**Results: ionisation energy, electron affinity and minimum direct gap of sheets that contain oxygen**

Listed below are 8 sheets that contain oxygen and their ionisation energy, electron affinity and minimum direct gap, each computed in GPAW with LDA. The crystal structures used here had previously been relaxed with r2SCAN+rVV10.

```
crystal	form	ionisation energy (eV)	electron affinity (eV)	minimum direct gap (eV)
SnO	single layer	5.661	3.138	2.84
PbO	single layer	5.104	2.463	2.79
B2O3	single layer	7.415	2.268	5.78
HfSnO3	single layer	5.733	2.319	3.76
SnPHO3	2 layers	6.015	2.437	3.89
GeO	3 layers	5.139	4.081	1.25
CdH2O2	3 layers	4.437	2.676	1.80
MoO3	2 layers	8.745	6.972	2.65
```

The minimum direct gaps range from 1.25 eV for GeO to 5.78 eV for B2O3. An inverse relation between electron affinity and minimum direct gap is observed: a larger electron affinity mostly goes with a smaller minimum direct gap. This does not hold for SnO compared with PbO. With a larger electron affinity, 3.138 eV versus 2.463 eV, SnO nonetheless has a larger minimum direct gap, 2.84 eV versus 2.79 eV.